Volume per atom and density of crystals of space group Pmn2_1

Calculations with optB88-vdW in SIESTA 5.4.2 give the volume per atom and density of the 8 crystals of space group Pmn2_1 shown in the table. Mean atomic masses derive from the formulas, not from the calculations.

| crystal | volume per atom (Å³) | mean atomic mass (u) | density (g/cm³) |
|---|---|---|---|
| GaInAsP | 25.486 | 72.61 | 4.73 |
| W2Se3S | 20.816 | 106.11 | 8.46 |
| TiNiGePb | 18.851 | 96.60 | 8.51 |
| PdPtGe2 | 17.147 | 111.69 | 10.82 |
| ScNbSi2 | 16.775 | 48.51 | 4.80 |
| NiPtGe2 | 15.694 | 99.76 | 10.56 |
| NiPtSi2 | 14.219 | 77.49 | 9.05 |
| NiIrGe | 13.737 | 107.85 | 13.04 |

In most cases the volume per atom is smaller where the density is higher. Although the density of TiNiGePb is higher than that of ScNbSi2 (8.51 g/cm³ against 4.80 g/cm³), its volume per atom is larger (18.851 Å³ against 16.775 Å³). That TiNiGePb is denser than ScNbSi2 while having the larger volume per atom follows from its mean atomic mass, 96.60 u against 48.51 u. The density of GaInAsP (4.73 g/cm³) is close to that of ScNbSi2 (4.80 g/cm³), while the volume per atom is 25.486 Å³ and 16.775 Å³ respectively.